Table: formation energy and Young's modulus, crystals of four elements

Calculated formation energy and Young's modulus for 9 crystals of four elements (r2SCAN, VASP 6.6.1). The mean atomic mass needs no calculation beyond the formula.

```
crystal             formation energy (eV/atom)  Young's modulus (GPa)  mean atomic mass (u)
CdHgSeS (Pmm2)                         -0.4859                   40.6                   106
Cs2InAgBr6 (Fm-3m)                     -1.4847                   29.0                    97
AlGaInSb3 (P3m1)                       -0.2242                   71.2                    96
AlInBiP (P3m1)                         -0.1951                   70.7                    95
GaIn2SbP2 (P3m1)                       -0.3264                   87.7                    81
Cd2SiGeAs4 (I-4)                       -0.1785                   84.3                    78
AlInSbP (R3m)                          -0.3454                   83.7                    74
Ba2AlOsS6 (Fm-3m)                      -1.1477                   94.2                    68
BaNbPO2 (P4/mmm)                       -2.0861                  190.9                    59
```

On the whole, crystals with a higher mean atomic mass have a lower Young's modulus, though not without exception. Compare GaIn2SbP2 with AlInSbP: GaIn2SbP2 has the higher mean atomic mass (81 u against 74 u) but the higher Young's modulus (87.7 GPa against 83.7 GPa). The highest Young's modulus in the table is that of BaNbPO2 (190.9 GPa), the lowest that of Cs2InAgBr6 (29.0 GPa).

Bear in mind that some of these crystals exist only on paper. Calculations like these do not show whether they can be made.